**A comparison of formation energy and band gap across crystals that contain sodium**

The following table gives calculated values of formation energy and band gap for 11 crystals that contain sodium. All values were obtained with PBE in VASP 6.6.1.

| crystal | structure | formation energy (eV/atom) | band gap (eV) |
|---|---|---|---|
| Na6SeC | P-6m2 | 0.12 | 0.0 |
| NaLiGaH2 | I4mm | -0.14 | 0.0 |
| Na2MgPb | P6_3/mmc | -0.15 | 0.0 |
| Na2LiSb3S6 | P2/m | -0.59 | 0.0 |
| Na5In3O4 | I4/mmm | -0.92 | 0.0 |
| NaInO | P4/mmm | -0.93 | 0.0 |
| NaInCl4 | R-3m | -1.19 | 1.6 |
| Na2Hf3Cl8 | R-3m | -1.41 | 0.0 |
| NaLiCl2 | P4/mmm | -1.80 | 5.4 |
| CsNaF2 | R-3m | -2.57 | 5.5 |
| NaLiSc2F8 | P2/m | -3.50 | 6.0 |

As a rule, though with some exceptions, the crystals with a larger band gap are those with a lower formation energy. One departure concerns NaInCl4 and Na2Hf3Cl8. With a band gap of 1.6 eV, NaInCl4 exceeds Na2Hf3Cl8 (0.0 eV), while its formation energy, at -1.19 eV/atom, is higher than that of Na2Hf3Cl8, at -1.41 eV/atom.